These 9 crystals of space group R-3m are listed with their mean nearest-neighbour distance and elastic constant C11, which we calculated with MACE-MPA-0 in MACE.

```
crystal     mean nearest-neighbour distance (Å)  C11 (GPa)
Mg5Hg2O7                                 2.1753        231
Zr4MoN5                                  2.2731        376
ScInN2                                   2.2836        335
Li2ScTaCo4                               2.4922        219
Ta6Cr7                                   2.5805        315
Mg2ZnPt3                                 2.6593        203
CaSnSe2                                  3.0137         80
K4TeSe                                   3.3937         18
CsRbI2                                   3.7735         17
```

A higher elastic constant C11 usually comes with a smaller mean nearest-neighbour distance here, with some exceptions. Compare ScInN2 and Mg5Hg2O7. The elastic constant C11 of ScInN2 is higher (335 GPa against 231 GPa), but its mean nearest-neighbour distance is larger (2.2836 Å against 2.1753 Å). The elastic constant C11 spans from CsRbI2, at 17 GPa, to Zr4MoN5, at 376 GPa.